Using RPBE as implemented in VASP 6.6.1, we obtain the density of states near the Fermi level and work function of 8 films with (110) faces, shown in the table. We use crystal structures that were previously relaxed with PBEsol.

| crystal | crystal structure | film | DOS within 0.2 eV of the Fermi level (states/eV per atom) | work function (eV) |
|---|---|---|---|---|
| LaAu(110) | CsCl type | 15.8 Å | 0.96 | 2.615 |
| ScVAl2(110) | Pmmm | 9.1 Å | 1.20 | 3.754 |
| Mg2CdAu(110) | Heusler | 9.4 Å | 0.32 | 3.885 |
| CoNiPd2(110) | Pmm2 | 10.6 Å | 1.20 | 4.816 |
| ZnNi(110) | P4/mmm | 9.4 Å | 0.38 | 4.321 |
| Al2CoIr(110) | Heusler | 12.4 Å | 0.41 | 4.805 |
| ScAl(110) | CsCl type | 11.8 Å | 0.59 | 3.655 |
| ScN(110) | rock salt | 14.2 Å | 0.05 | 3.006 |

Close agreement in work function, 4.816 eV for CoNiPd2(110) and 4.805 eV for Al2CoIr(110), comes with a clear difference in density of states near the Fermi level, 1.20 states/eV per atom and 0.41 states/eV per atom. No consistent trend links the work function to the density of states near the Fermi level among the crystals listed.